Calculated band gap and effective hole mass of crystals of space group P2/m

This table gives calculated values of the band gap and effective hole mass for 6 crystals of space group P2/m. The calculations used PBE as implemented in SIESTA. Unlike the other columns, the mean atomic mass is not calculated but taken from the formula of each crystal.

| crystal | band gap (eV) | mean atomic mass (u) | hole mass (mₑ) |
|---|---|---|---|
| MgZnPb6Se8 | 0.373 | 122.8 | 0.150 |
| LaLuF6 | 6.355 | 53.5 | 3.760 |
| Sr4ZrHfO8 | 3.489 | 53.4 | 1.335 |
| LuYF6 | 7.153 | 47.2 | 2.027 |
| Zn4SiSnO8 | 1.650 | 38.3 | 1.390 |
| Sc5InN6 | 0.513 | 35.3 | 0.425 |

As a rule, the crystals with the larger effective hole mass are also those whose band gap is larger. The trend does not hold everywhere. Compared with LuYF6, LaLuF6 has a larger effective hole mass (3.760 mₑ against 2.027 mₑ), but its band gap is smaller (6.355 eV against 7.153 eV). Of the crystals in the table, LuYF6 has the largest band gap at 7.153 eV, and MgZnPb6Se8 has the smallest, at 0.373 eV.